### Table of calculated volume per atom and band gap for crystals that contain oxygen

We calculated the volume per atom and band gap of 17 crystals that contain oxygen using PBE+U as implemented in GPAW, and the results are collected in the following table.

| crystal | structure | volume per atom (Å³) | band gap (eV) |
|---|---|---|---|
| CuWO3 | cubic perovskite | 11.810 | 0.000 |
| K3Cr2AgO8 | P-3m1 | 16.782 | 2.561 |
| AgWO3 | cubic perovskite | 12.159 | 0.000 |
| AlAuO2 | R-3m | 11.626 | 0.525 |
| AlAgO2 | R-3m | 11.446 | 1.396 |
| MnSnO4 | Cmmm | 11.192 | 0.000 |
| LiWO3 | cubic perovskite | 11.770 | 0.000 |
| Ni3O4 | Fd-3m | 9.522 | 0.000 |
| LuInCu2O4 | P-3m1 | 14.647 | 0.782 |
| WMoO6 | P4mm | 14.439 | 0.156 |
| SrHfO3 | cubic perovskite | 14.358 | 3.730 |
| Zn3O4 | Fd-3m | 11.054 | 0.000 |
| CoO | rock salt | 9.741 | 0.000 |
| ZnO | zinc blende | 12.322 | 0.631 |
| TaSbO5 | Pm | 14.063 | 1.154 |
| MoTeO6 | P4mm | 13.880 | 0.254 |
| SrTiO3 | cubic perovskite | 12.255 | 1.845 |

The volume per atom of WMoO6 (14.439 Å³) is close to that of SrHfO3 (14.358 Å³), yet the two differ markedly in band gap, with 0.156 eV against 3.730 eV. The volume per atom and the band gap tend to increase together, so that crystals whose volume per atom is larger mostly show a larger band gap. Not all pairs follow the trend. For WMoO6, the volume per atom is larger than for AlAgO2 (14.439 Å³ against 11.446 Å³), while the band gap of WMoO6 (0.156 eV) is smaller than that of AlAgO2 (1.396 eV). A mean band gap of 0.039 eV is found for the 4 crystals that contain tungsten, against 0.991 eV for the remaining crystals.